Listed here are 10 crystals that contain nitrogen with their density and volume per atom. These are calculated values, obtained with rev-vdW-DF2 in CP2K, not measurements. Unlike the other columns, the mean atomic mass was not calculated but simply taken from the formula.

```
crystal,structure,density (g/cm³),mean atomic mass (u),volume per atom (Å³)
Al3Ga2B3N8,Pm,4.20,22.8,9.02
B2AsN,P3m1,4.64,27.6,9.90
InB3N4,P-43m,5.14,25.4,8.21
Sc3InN4,C2/m,5.39,38.2,11.78
AlIn3Sb3N,R3m,5.47,93.8,28.51
ScGaN2,P4/mmm,5.52,35.7,10.73
Zr2CN,R-3m,6.94,52.1,12.47
ZrNb2N3,P-3m1,7.85,53.2,11.25
Ta2PN2F,Pc,9.08,73.3,13.41
TaWN2,P-6m2,15.61,98.2,10.45
```

As a rule, crystals with a higher density also have a higher mean atomic mass, though the tendency is not strict. Zr2CN and AlIn3Sb3N show an exception. The density is higher for Zr2CN (6.94 g/cm³, against 5.47 g/cm³ for AlIn3Sb3N), yet the mean atomic mass of Zr2CN is lower: 52.1 u against 93.8 u.

AlIn3Sb3N is less dense than Zr2CN even though its atoms are heavier. The reason is that they take up more room, 28.51 Å³ per atom against 12.47 Å³, and density is the mean atomic mass divided by the volume per atom. Of the crystals listed, 3 contain boron. Their mean density is 4.66 g/cm³, while that of the others is 7.98 g/cm³. The highest density in the table belongs to TaWN2 (15.61 g/cm³). The lowest density belongs to Al3Ga2B3N8 (4.20 g/cm³). A similar density does not guarantee a similar mean atomic mass. For AlIn3Sb3N and ScGaN2 the density is 5.47 g/cm³ and 5.52 g/cm³, while the mean atomic mass is 93.8 u and 35.7 u. Whether all of these crystals can be prepared is not something these calculations can answer. Some are known only from calculations.